Crystals that contain yttrium: effective electron mass, effective hole mass and band gap

Effective electron mass, effective hole mass and band gap were calculated for 8 crystals that contain yttrium with rSCAN in VASP 6.6.1 and are collected below. Geometry from a prior relaxation with r2SCAN.

```
crystal	structure	electron mass (mₑ)	hole mass (mₑ)	band gap (eV)
YBiO3	P-3m1	0.57	0.98	2.5
YZrNO2	Pmma	0.47	0.52	1.3
YScAlInN4	Cm	0.46	0.68	1.8
YScBN3	Imm2	0.43	1.20	1.1
YScGaN3	Imm2	0.39	0.50	1.3
YSc4GaN6	Cm	0.28	0.40	0.7
YSc4AlN6	Cm	0.25	0.37	0.5
Y3Sc2AlN6	Cm	0.25	0.47	0.7
```

The largest band gap belongs to YBiO3 (2.5 eV) and the smallest to YSc4AlN6 (0.5 eV). In most rows a larger effective electron mass goes with a larger band gap. Exception: YZrNO2 has the larger effective electron mass (0.47 mₑ vs 0.46 mₑ for YScAlInN4), but its band gap is smaller (1.3 eV vs 1.8 eV).